The elastic constant C12, band gap and mean nearest-neighbour distance shown in the table for 12 crystals of space group P-3m1 are not measured but computed, using PBEsol as implemented in GPAW.

<table>
<tr><th>crystal</th><th>C12 (GPa)</th><th>band gap (eV)</th><th>mean nearest-neighbour distance (Å)</th></tr>
<tr><td>SnPb2S3</td><td>30</td><td>0.000</td><td>2.9060</td></tr>
<tr><td>TaMo2</td><td>178</td><td>0.000</td><td>2.7323</td></tr>
<tr><td>ZrTaN2</td><td>144</td><td>0.000</td><td>2.2341</td></tr>
<tr><td>Mg3Bi2</td><td>36</td><td>0.000</td><td>2.9552</td></tr>
<tr><td>SnP</td><td>40</td><td>0.000</td><td>2.4191</td></tr>
<tr><td>Sn3SeS2</td><td>30</td><td>0.000</td><td>2.8884</td></tr>
<tr><td>Zr2HfN3</td><td>151</td><td>0.000</td><td>2.2541</td></tr>
<tr><td>LiCrS2</td><td>47</td><td>0.440</td><td>2.4381</td></tr>
<tr><td>Ca3SeO2</td><td>54</td><td>1.164</td><td>2.5253</td></tr>
<tr><td>Ba3SeO2</td><td>44</td><td>1.311</td><td>2.8750</td></tr>
<tr><td>Sr3SeO2</td><td>47</td><td>1.539</td><td>2.6951</td></tr>
<tr><td>BaSnP2O8</td><td>77</td><td>3.441</td><td>1.6948</td></tr>
</table>

The table suggests that the elastic constant C12 runs against the mean nearest-neighbour distance, so that a larger mean nearest-neighbour distance generally goes along with a lower elastic constant C12. TaMo2 and SnP run against this tendency. TaMo2 has the larger mean nearest-neighbour distance (2.7323 Å against 2.4191 Å), while its elastic constant C12 of 178 GPa is higher than the 40 GPa of SnP. The 3 crystals that contain sulfur have a mean elastic constant C12 of 36 GPa, compared with 86 GPa for the remaining ones. Going down a group for one element while keeping the rest fixed, as in Ca3SeO2 54 GPa, Sr3SeO2 47 GPa, Ba3SeO2 44 GPa, the elastic constant C12 decreases steadily.